## Values of density, volume per atom and transverse speed of sound for crystals of two elements

The following 12 crystals of two elements are shown with density, volume per atom and transverse speed of sound. The calculations used PET-OMAD-S+D3(BJ) and were run in UPET. The mean atomic mass comes from the chemical formula, not from the calculations.

```
crystal	structure	mean atomic mass (u)	density (g/cm³)	volume per atom (Å³)	transverse speed of sound (km/s)
HfSe2	Pa-3	112.1	8.3	22.48	1.83
ZnO	wurtzite	40.7	5.8	11.60	2.49
InAs	wurtzite	94.9	5.8	27.37	2.03
CuBr	zinc blende	71.7	5.7	21.02	1.24
BAs	zinc blende	42.9	5.3	13.31	4.55
CdS	zinc blende	72.2	5.0	24.03	1.76
SrSe	rock salt	83.3	4.8	28.53	2.46
AlSb	zinc blende	74.4	4.4	28.20	2.63
BN	zinc blende	12.4	3.6	5.79	9.81
AlN	P6_3/mmc	20.5	3.5	9.60	5.87
AlN	zinc blende	20.5	3.3	10.31	5.91
AlP	wurtzite	29.0	2.4	19.97	4.09
```

The mean atomic mass and the transverse speed of sound tend to run opposite. A higher mean atomic mass usually comes with a lower transverse speed of sound. Not every pair fits. For InAs the mean atomic mass is 94.9 u, for CuBr it is 71.7 u, so InAs has the higher mean atomic mass. Its transverse speed of sound, 2.03 km/s, is still higher than that of CuBr, 1.24 km/s.